**Crystals of two elements: Young's modulus, volume per atom and density**

The numbers below are calculated, not measured: Young's modulus, volume per atom and density for 9 crystals of two elements, obtained with WC in SIESTA. The mean atomic mass column needs no calculation at all, since the formula fixes it.

| crystal | mean atomic mass (u) | Young's modulus (GPa) | volume per atom (Å³) | density (g/cm³) |
|---|---|---|---|---|
| Mg2Si (antifluorite) | 25.6 | 114 | 21.53 | 1.972 |
| TiIn (P4/mmm) | 81.3 | 150 | 18.71 | 7.219 |
| Ti2Pt (antifluorite) | 96.9 | 64 | 18.51 | 8.695 |
| NbW (Cmmm) | 138.4 | 234 | 16.58 | 13.857 |
| TiGa (P4/mmm) | 58.8 | 183 | 15.29 | 6.386 |
| CuPd (CsCl type) | 85.0 | 127 | 12.97 | 10.881 |
| SiC (wurtzite) | 20.0 | 436 | 10.49 | 3.173 |
| NiO (R-3m) | 37.3 | 202 | 8.83 | 7.024 |
| VN (WC type) | 32.5 | 654 | 8.47 | 6.369 |

Looking down the columns, crystals with a higher Young's modulus usually show a smaller volume per atom. Compare NbW with CuPd. Although NbW has the higher Young's modulus, 234 GPa against 127 GPa, its volume per atom of 16.58 Å³ is larger than that of CuPd, 12.97 Å³.